# Calculated densities of states near the Fermi level of crystals of three elements

The table lists densities of states near the Fermi level for 14 crystals of three elements, calculated with PBE in CP2K. Before these calculations, each structure was relaxed with PBEsol. The mean atomic mass is derived from the formula alone.

<table>
<tr><th>crystal</th><th>mean atomic mass (u)</th><th>DOS within 0.2 eV of the Fermi level (states/eV per atom)</th></tr>
<tr><td>AuPdBi8 (C222)</td><td>197.52</td><td>0.557</td></tr>
<tr><td>BaHfSe2 (R3m)</td><td>118.44</td><td>0.899</td></tr>
<tr><td>TaMoN (P4/nmm)</td><td>96.97</td><td>0.259</td></tr>
<tr><td>Ga6AgIr (P-6m2)</td><td>89.80</td><td>0.395</td></tr>
<tr><td>TaMoC2 (R-3m)</td><td>75.23</td><td>0.435</td></tr>
<tr><td>Ti3TlC (Pm-3m)</td><td>72.00</td><td>0.813</td></tr>
<tr><td>Fe2CoRh (Cmmm)</td><td>68.38</td><td>0.841</td></tr>
<tr><td>AlCu2Ru (Heusler)</td><td>63.79</td><td>0.597</td></tr>
<tr><td>Ta2Si3C5 (I-4m2)</td><td>50.62</td><td>0.421</td></tr>
<tr><td>CaNi2P2 (I4/mmm)</td><td>43.88</td><td>0.430</td></tr>
<tr><td>ZrTiN2 (P4/mmm)</td><td>41.78</td><td>0.402</td></tr>
<tr><td>VCr5C4 (P-3m1)</td><td>35.90</td><td>0.878</td></tr>
<tr><td>V4C3N (Pm-3m)</td><td>31.73</td><td>0.580</td></tr>
<tr><td>CrMoB8 (C2/m)</td><td>23.44</td><td>0.107</td></tr>
</table>

The highest density of states near the Fermi level belongs to BaHfSe2 (0.899 states/eV per atom), the lowest to CrMoB8 (0.107 states/eV per atom). Here density of states near the Fermi level says little about mean atomic mass. Averaged over the 3 crystals that contain molybdenum, the density of states near the Fermi level is 0.267 states/eV per atom. Over the remaining crystals it is 0.619 states/eV per atom.